### Crystals of space group P2/c and their band gap, formation energy and mean nearest-neighbour distance

The following table contains calculated band gap, formation energy and mean nearest-neighbour distance for 10 crystals of space group P2/c. All calculations used r2SCAN and were run in VASP 6.6.1.

| crystal | band gap (eV) | formation energy (eV/atom) | mean nearest-neighbour distance (Å) |
|---|---|---|---|
| SrCaN | 0.00 | -0.801 | 2.4704 |
| ZnOsO4 | 0.00 | -1.181 | 1.9038 |
| GaInAg2O4 | 0.82 | -1.343 | 2.0518 |
| AlAgTe2O8 | 0.00 | -1.379 | 1.9086 |
| InAgW2O8 | 2.26 | -1.986 | 1.9094 |
| SiGeO4 | 4.20 | -2.338 | 1.7837 |
| Hf2N2O | 2.47 | -2.489 | 2.0780 |
| NbInO4 | 3.75 | -2.557 | 1.9555 |
| Hf2SiGeO8 | 5.58 | -3.198 | 1.7511 |
| LaNbO4 | 3.85 | -3.484 | 1.9947 |

Across the table, the formation energy is highest for SrCaN (-0.801 eV/atom) and lowest for LaNbO4 (-3.484 eV/atom). Crystals with a higher formation energy generally have a smaller band gap, although the trend is not without exceptions. SiGeO4 and NbInO4 depart from this trend: SiGeO4 has the higher formation energy (-2.338 eV/atom against -2.557 eV/atom), yet its band gap is larger (4.20 eV against 3.75 eV).